For 8 films with (110) faces the ionisation energy and band gap were computed with r2SCAN+D3(BJ)-ATM, using the unnamed code, and the results are listed below.

| crystal | crystal structure | film | ionisation energy (eV) | band gap (eV) |
|---|---|---|---|---|
| ThSiO4(110) | I4_1/amd | 12.6 Å | 7.29 | 4.8 |
| YSc2N3(110) | – | 9 Å, Y at the surface | 3.24 | 0.4 |
| CuBSe2(110) | I-42d | 9.3 Å | 5.26 | 1.3 |
| K2O(110) | antifluorite | 4.5 Å | 2.26 | 1.2 |
| CdGeAs2(110) | I-42d | 8.4 Å | 5.21 | 0.8 |
| K2NaAlF6(110) | Fm-3m | 5.7 Å | 7.76 | 6.3 |
| Bi2SeO6(110) | Ccce | 8.0 Å | 6.85 | 3.1 |
| ScAlN2(110) | P4/mmm | 10.7 Å | 3.74 | 1.7 |

The band gap is largest for K2NaAlF6(110), with 6.3 eV, and smallest for YSc2N3(110), with 0.4 eV. The ionisation energy and the band gap broadly move together here. A higher ionisation energy usually means a larger band gap, though not in every case. An example that does not fit is YSc2N3(110) against K2O(110): 3.24 eV against 2.26 eV in ionisation energy, but 0.4 eV against 1.2 eV in band gap, so the band gap of YSc2N3(110) is smaller.